### Films with (100) faces: mean nearest-neighbour distance and surface energy

The values of mean nearest-neighbour distance and surface energy in the table come from PET-OMat-S calculations in UPET on 16 films with (100) faces.

```
crystal        crystal structure    film  mean nearest-neighbour distance (Å)  surface energy (J/m²)
Rh2SiGe(100)              Pmn2_1   4.8 Å                               2.3967                   1.50
CuSe2(100)                  Pnnm  12.4 Å                               2.4065                   0.39
CoW2B2(100)                 Immm   9.5 Å                               2.0726                   3.98
WP(100)                   I4_1md   6.4 Å                               2.4065                   2.15
AlInAsP(100)              Pmn2_1   4.1 Å                               2.4055                   0.52
YRh2Si2(100)              I4/mmm   8.0 Å                               2.5029                   1.84
CoNiSi4(100)              P4/nmm   5.6 Å                               2.3100                   1.51
NiIrSi2(100)              Pmn2_1   3.5 Å                               2.2516                   1.69
HfO2(100)               P4_2/nmc  10.8 Å                               2.0307                   0.98
Fe2PdPt(100)              I4/mmm   3.8 Å                               2.5891                   1.92
HfNiGe2(100)              Pmn2_1   3.9 Å                               2.4790                   1.09
InAg3(100)                I4/mmm   6.3 Å                               2.9178                   0.76
LaGa2Ni(100)                Cmmm   8.5 Å                               2.5702                   1.00
Ti3Cr2N5(100)               C2/m   4.2 Å                               1.8670                   2.11
FeNi3(100)                I4/mmm   7.1 Å                               2.4519                   2.47
Ca2Pd2Ge(100)               Fdd2   9.9 Å                               2.6833                   0.99
```

Of all entries, CoW2B2(100) has the highest surface energy, at 3.98 J/m², and CuSe2(100) has the lowest, at 0.39 J/m². We find no clear link between the mean nearest-neighbour distance and the surface energy in this set. Compare WP(100) and AlInAsP(100): the mean nearest-neighbour distance is almost equal (2.4065 Å, 2.4055 Å), whereas the surface energy differs clearly (2.15 J/m², 0.52 J/m²).